## Results for crystals of space group P3m1 that contain carbon: formation energy, lattice parameter a and density

Calculations with LAK in VASP 6.6.1 gave the formation energy, lattice parameter a and density listed here for 10 crystals of space group P3m1 that contain carbon.

```
crystal    formation energy (eV/atom)  a (Å)  density (g/cm³)
HfMo2CN2                       −0.557  3.108             10.3
AlWCN                          −0.301  3.129              8.2
ZrTa2SiC4                      −0.104  3.380              7.9
AlWAsC                          0.335  3.644              7.5
Ge3C                            0.584  3.690              5.3
Ge5C                            0.458  3.856              5.1
NbSiC2                         −0.082  3.225              4.8
TiMoSiC3                        0.077  3.205              4.6
TiCrSiC3                        0.063  3.194              3.8
Si3Ge2C                         0.390  3.705              3.7
```

On the whole, the lattice parameter a rose with the formation energy, though not in every case. This did not hold for TiMoSiC3 and ZrTa2SiC4. TiMoSiC3 had a higher formation energy (0.077 eV/atom, against −0.104 eV/atom for ZrTa2SiC4), and yet its lattice parameter a was smaller: 3.205 Å against 3.380 Å. Across the table, the 3 crystals that contain germanium had a mean lattice parameter a of 3.750 Å, and the others one of 3.269 Å. At the top of the range in lattice parameter a stood Ge5C with 3.856 Å, and at the bottom HfMo2CN2 with 3.108 Å. These calculations did not show whether all of these crystals can be made, and some exist only on paper.